## Calculated work function and density of states near the Fermi level of films that contain gold

The table lists the work function and density of states near the Fermi level of 14 films that contain gold, all calculated with LDA in VASP 6.6.1. Before these calculations, all structures were relaxed with a different method, PBE.

| crystal | crystal structure | film | work function (eV) | DOS within 0.2 eV of the Fermi level (states/eV per atom) |
|---|---|---|---|---|
| Mg2ScAu(0001) | – | 8 Å, Sc at the surface | 2.68 | 0.69 |
| KNaAu2(110) | P4/mmm | 5.3 Å | 3.20 | 0.18 |
| Na3Au2Hg(001) | – | 8 Å, Au at the surface | 3.45 | 0.35 |
| Mg3Au(0001) | – | 8 Å, Mg at the surface | 3.51 | 0.43 |
| Y3AgAu(100) | – | 8 Å, Au at the surface | 3.60 | 1.33 |
| Mg2Cu3Au(001) | – | 13 Å, Mg at the surface | 3.77 | 0.35 |
| Mg2MnAu(0001) | – | 8 Å, Mn at the surface | 3.96 | 0.53 |
| Na2Au3(100) | Immm | 9.5 Å | 4.23 | 0.19 |
| AuSn4(001) | Ccce | 6.7 Å | 4.25 | 0.56 |
| Mg2AlAu(0001) | – | 8 Å, Al at the surface | 4.32 | 0.31 |
| LuAuSn(110) | – | 7 Å, Au at the surface | 4.48 | 0.98 |
| Lu3AuHg2Sn3(110) | – | 7 Å, Hg at the surface | 4.54 | 0.59 |
| CuAuSn(001) | I4/mmm | 19.4 Å | 4.82 | 0.44 |
| CoAuSi4(11-20) | R-3m | 7.8 Å | 5.11 | 0.42 |

Knowing the work function of a crystal here says little about its density of states near the Fermi level. Averaged over the 3 crystals that contain sodium, the density of states near the Fermi level is 0.24 states/eV per atom. For the remaining crystals it is 0.60 states/eV per atom. The highest density of states near the Fermi level belongs to Y3AgAu(100) (1.33 states/eV per atom), the lowest density of states near the Fermi level to KNaAu2(110) (0.18 states/eV per atom).